Volume per atom, longitudinal speed of sound, maximum zone-centre phonon frequency without LO shift and Debye temperature of crystals of four elements

To get a feel for how such data can be read, we start from a table of 17 crystals of four elements. Their volume per atom, longitudinal speed of sound, maximum zone-centre phonon frequency without LO shift and Debye temperature were calculated with SevenNet-l3i5 in SevenNet.

| crystal | structure | volume per atom (Å³) | longitudinal speed of sound (km/s) | max. phonon at Γ, no LO shift (cm⁻¹) | elastic Debye temperature (K) |
|---|---|---|---|---|---|
| Ti2Ta5SiC6 | R3m | 11.793 | 6.0 | 656.37 | 468.35 |
| Li2Al3CuO6 | C2/m | 9.197 | 6.3 | 715.75 | 553.97 |
| MgZnCd3Te5 | Cm | 34.588 | 3.2 | 233.08 | 163.50 |
| NaSb3H2O9 | P-1 | 13.802 | 3.5 | 3077.17 | 271.41 |
| SrTi2PbO6 | Pmm2 | 13.978 | 4.2 | 742.79 | 342.72 |
| TiSiN2O | Cc | 14.419 | 7.9 | 932.02 | 538.61 |
| VCr4CuS8 | F-43m | 17.783 | 5.9 | 368.40 | 382.33 |
| MnFe2Co5Pt4 | Pmmm | 12.674 | 5.0 | 239.68 | 369.44 |
| MnCoNiPt | Pmm2 | 12.679 | 5.0 | 273.11 | 379.92 |
| Sr2BiSbO6 | C2/m | 15.286 | 5.2 | 658.40 | 340.74 |
| Sr6SiGeO2 | P4/mmm | 26.237 | 4.1 | 290.49 | 263.02 |
| YSc4GaN6 | P2/m | 11.842 | 8.3 | 651.92 | 695.58 |
| TaPb2SbS6 | C2/m | 25.027 | 3.4 | 377.56 | 167.11 |
| HfGe2SnO8 | Cmm2 | 11.201 | 6.9 | 785.58 | 566.87 |
| Ta3W3C2N | P3 | 13.092 | 4.7 | 556.68 | 312.53 |
| NiPdPt2Si4 | Pm | 14.508 | 4.7 | 384.53 | 275.86 |
| ScAlGa2O6 | Cm | 11.284 | 7.3 | 745.58 | 582.55 |

Reading down the column, we find that the Debye temperature is highest for YSc4GaN6, at 695.58 K, and lowest for MgZnCd3Te5, at 163.50 K. As a rule of thumb for this table, a higher Debye temperature mostly comes with a higher longitudinal speed of sound, even if not every pair of crystals follows it. An exception can be found in HfGe2SnO8 and TiSiN2O. With 566.87 K, HfGe2SnO8 has a higher Debye temperature than TiSiN2O with 538.61 K, yet its longitudinal speed of sound (6.9 km/s) is lower than the longitudinal speed of sound of TiSiN2O (7.9 km/s). Among the crystals listed, 3 contain antimony. Their Debye temperature averages 259.75 K, compared with 421.09 K for the others.